Volume per atom, band gap and formation energy in crystals that contain nitrogen

Calculations with LDA in CP2K gave the volume per atom, band gap and formation energy of 13 crystals that contain nitrogen. The table shows the results. The mean atomic mass is not a calculated result. It follows from the formula.

| crystal | structure | volume per atom (Å³) | band gap (eV) | mean atomic mass (u) | formation energy (eV/atom) |
|---|---|---|---|---|---|
| Ga3In2As2N3 | R3m | 16.308 | 0.000 | 63 | −0.2626 |
| YAlN2 | P3m1 | 13.751 | 1.944 | 36 | −1.5855 |
| Ge2SiN4 | P2_1/m | 11.320 | 3.467 | 33 | −0.8083 |
| ScGa2InN4 | P-42m | 12.805 | 1.857 | 44 | −0.8896 |
| Ga2PN | Pmn2_1 | 15.038 | 0.000 | 46 | −0.3949 |
| AlInB2N4 | P3m1 | 9.043 | 0.925 | 27 | −0.7078 |
| ZrTi2N3 | C2/c | 9.966 | 0.000 | 38 | −2.2053 |
| MgCdPb2N4 | I-4 | 15.262 | 0.000 | 76 | 0.0650 |
| ZnSi2GeN4 | I-4 | 10.930 | 0.000 | 31 | −0.7475 |
| Y2Sc2AlInN6 | P2/m | 11.839 | 0.650 | 41 | −1.6372 |
| In2B2AsN3 | P-6m2 | 12.855 | 0.000 | 46 | 0.4787 |
| ScInN2 | I4_1/amd | 11.668 | 1.610 | 47 | −1.1558 |
| YAl2GaN4 | P-42m | 12.102 | 2.001 | 34 | −1.3655 |

In this table, the volume per atom of Ga3In2As2N3 is the largest, at 16.308 Å³. That of AlInB2N4 is the smallest, at 9.043 Å³. In most cases, a higher mean atomic mass comes with a larger volume per atom. An exception is ScInN2. Its mean atomic mass of 47 u is higher than the 36 u of YAlN2. Its volume per atom of 11.668 Å³ is smaller than the 13.751 Å³ of YAlN2. Crystals that contain gallium number 4. On average their volume per atom is 14.063 Å³, against 11.848 Å³ for the others. Measured volumes are usually slightly larger than those from LDA. Densities from LDA are thus slightly too high.